Band gap, density and mean nearest-neighbour distance across crystals of space group P-62c

For 11 crystals of space group P-62c, band gap, density and mean nearest-neighbour distance were calculated with r2SCAN, using the unnamed code. The results are tabulated below. Unlike the other columns, mean atomic mass is fixed by the formula.

| crystal | band gap (eV) | density (g/cm³) | mean atomic mass (u) | mean nearest-neighbour distance (Å) |
|---|---|---|---|---|
| HfTi2Te3 | 0.0 | 8.2 | 110 | 2.821 |
| Ta2NbP3 | 0.0 | 8.5 | 91 | 2.431 |
| Ta2NbN3 | 0.0 | 12.1 | 83 | 2.079 |
| Ta2NbC3 | 0.0 | 11.2 | 82 | 2.161 |
| Mo3As2P | 0.0 | 8.3 | 78 | 2.510 |
| Ca3Ag3AsP2 | 0.0 | 5.3 | 65 | 2.770 |
| BaSrH3Se6N | 0.3 | 4.2 | 60 | 1.903 |
| BaAlBO3F2 | 7.2 | 4.5 | 33 | 1.728 |
| BaBe3O4 | 4.8 | 4.4 | 29 | 1.729 |
| SrBe3O4 | 4.7 | 3.7 | 22 | 1.696 |
| CaBe3O4 | 4.4 | 2.8 | 16 | 1.676 |

Of all entries, Ta2NbN3 shows the highest density (12.1 g/cm³) and CaBe3O4 the lowest (2.8 g/cm³). Mean atomic mass and density tend to rise together: where mean atomic mass is higher, density is usually higher.

Compare HfTi2Te3 and Ta2NbC3: mean atomic mass is 110 u and 82 u, density is 8.2 g/cm³ and 11.2 g/cm³. So HfTi2Te3 has the higher mean atomic mass but the lower density. The volume per atom of HfTi2Te3 is 22.128 Å³, compared with 12.156 Å³ for Ta2NbC3. This is why HfTi2Te3 ends up less dense although its atoms are heavier. Density is mean atomic mass over volume per atom. Averaged over the 3 crystals that contain niobium, density is 10.6 g/cm³. Over the remaining crystals it is 5.2 g/cm³.